The surface energy, mean nearest-neighbour distance, band gap and ionisation energy of 9 films that contain fluorine were computed at the PBEsol level with GPAW. The table below collects the results.

\begin{tabular}{lrrrrrr}
\hline
crystal & crystal structure & film & surface energy (J/m²) & mean nearest-neighbour distance (Å) & band gap (eV) & ionisation energy (eV) \\
\hline
CsF(110) & rock salt & 4.3 Å & 0.2 & 2.720 & 4.513 & 5.34 \\
BaZnAsF(100) & P4/nmm & 8.4 Å & 0.6 & 2.503 & 0.948 & 3.62 \\
CsBrF(110) & I4/mmm & 12.1 Å & 0.1 & 2.571 & 2.626 & 5.67 \\
CaF2(010) & Pnma & 7.1 Å & 0.6 & 2.240 & 6.658 & 7.87 \\
PbClF(100) & P4/nmm & 8.1 Å & 0.3 & 2.509 & 3.761 & 6.72 \\
YOF(0001) & R-3m & 18.8 Å & 1.1 & 2.288 & 4.680 & 6.44 \\
BiF3(010) & Pnma & 3.6 Å & 0.3 & 2.179 & 4.210 & 8.22 \\
CaZnF4(001) & I4\_1/a & 5.5 Å & 0.5 & 1.967 & 5.110 & 8.16 \\
Cs2NaFeF6(110) & Fm-3m & 9.2 Å & 0.4 & 2.185 & 0.877 & 5.71 \\
\hline
\end{tabular}

At 8.22 eV, BiF3(010) showed the highest ionisation energy of the table. BaZnAsF(100) showed the lowest ionisation energy, at 3.62 eV. Crystals with a higher ionisation energy mostly had a smaller mean nearest-neighbour distance. CsBrF(110) and BaZnAsF(100) did not follow this tendency. CsBrF(110) had the higher ionisation energy of the two (5.67 eV against 3.62 eV), but its mean nearest-neighbour distance of 2.571 Å was larger than the 2.503 Å of BaZnAsF(100).